**Table of band gap and formation energy for crystals that contain gallium**

Below, the band gap and formation energy are listed for 13 crystals that contain gallium. These values were obtained from calculations with r2SCAN+D3(BJ) in GPAW.

```
crystal,structure,band gap (eV),formation energy (eV/atom)
Ga2Se5,C2/m,1.428,-0.471
ZnGa2S4,I-4,2.974,-0.961
Ga3In3Se4S2,Cm,1.174,-0.690
Ga4In2Se9,C2/m,0.000,-0.574
GaN,rock salt,1.127,-0.281
AlGaSbAs,R3m,0.856,-0.359
GaTe,R3m,0.632,-0.427
GaInS2,P6_3mc,1.487,-0.769
GaSe,rock salt,0.000,-0.439
NaGaS2,P-6m2,0.000,-0.350
GaTe,zinc blende,0.000,-0.005
Ga2InTeSe2,Cm,0.904,-0.569
Ga5InS6,Cm,1.921,-0.814
```

A tendency can be seen for the band gap to be smaller where the formation energy is higher. Against this tendency, GaN has a higher formation energy than Ga4In2Se9 (-0.281 eV/atom against -0.574 eV/atom) and still a larger band gap (1.127 eV against 0.000 eV). The mean formation energy is -0.717 eV/atom among the 5 crystals that contain sulfur and -0.391 eV/atom among the others.